# Calculated minimum optical phonon frequency, maximum zone-centre phonon frequency without LO shift, lattice parameter a and density of states near the Fermi level of crystals with the antifluorite structure

This table holds calculated minimum optical phonon frequency, maximum zone-centre phonon frequency without LO shift, lattice parameter a and density of states near the Fermi level of 6 crystals with the antifluorite structure. Method: vdW-DF-C09, program: SIESTA.

| crystal | min. optical phonon at Γ (cm⁻¹) | max. phonon at Γ, no LO shift (cm⁻¹) | a (Å) | DOS within 0.2 eV of the Fermi level (states/eV per atom) |
|---|---|---|---|---|
| Li2Sn | 297.6 | 305.2 | 6.5491 | 0.6 |
| Ti2Ni | 233.0 | 261.2 | 5.7657 | 1.7 |
| Mg2Sn | 193.4 | 249.5 | 6.7648 | 0.1 |
| Fe2Ni | 153.8 | 233.7 | 5.4013 | 1.1 |
| Hf2Ni | 152.4 | 190.2 | 6.1284 | 1.5 |
| Cd2Si | 115.5 | 212.7 | 6.3959 | 0.2 |

A lower density of states near the Fermi level is mostly found in crystals whose lattice parameter a is larger. Li2Sn does not fit this trend. Its lattice parameter a is larger than that of Cd2Si (6.5491 Å against 6.3959 Å), yet its density of states near the Fermi level is higher (0.6 states/eV per atom against 0.2 states/eV per atom).